**A table of point defects in crystals that contain tin and their distance to the site's neighbours and change in volume per atom**

Here are 12 point defects in crystals that contain tin with their distance to the site's neighbours and change in volume per atom. None of these numbers were measured. They come from PBEsol calculations run in VASP.

| crystal | crystal structure | defect | mean distance to neighbours (Å) | change in volume (%) |
|---|---|---|---|---|
| Ge2SnTe2Se | P3m1 | 25% B | 2.7748 | −5.9 |
| Mg2SnO4 | spinel | V-doped, cell of 28 atoms | 1.7948 | −1.7 |
| Cu2ZnSnSe4 | I-42m | Ga-doped, cell of 32 atoms | 2.4404 | −1.7 |
| Si3Sn | P2/m | 16.7% P | 2.4663 | −1.6 |
| Ag3Sn | Pmmn | Zn-doped, cell of 32 atoms | 2.9383 | −0.1 |
| TiCo2Sn | Heusler | 12.5% Mo | 2.5980 | 0.3 |
| ZrSn3S8 | R-3m | 3.12% Sb | 2.9987 | 0.8 |
| NaSnN | P6_3mc | In-doped, cell of 24 atoms | 2.1821 | 0.9 |
| MgCu4Sn | F-43m | In-doped, cell of 24 atoms | 2.9556 | 1.1 |
| BaSnO2 | P4mm | 12.5% In | 2.2419 | 2.4 |
| Sn | P6_3/mmc | 12.5% Sb | 2.8736 | 2.5 |
| Ge7SnC4 | P3m1 | 25% P | 2.3908 | 11.0 |

Knowing the change in volume per atom of a crystal in this table tells you little about its distance to the site's neighbours. At the top for change in volume per atom stands Ge7SnC4 with 25% P, with 11.0 %. At the bottom stands Ge2SnTe2Se with 25% B, with −5.9 %.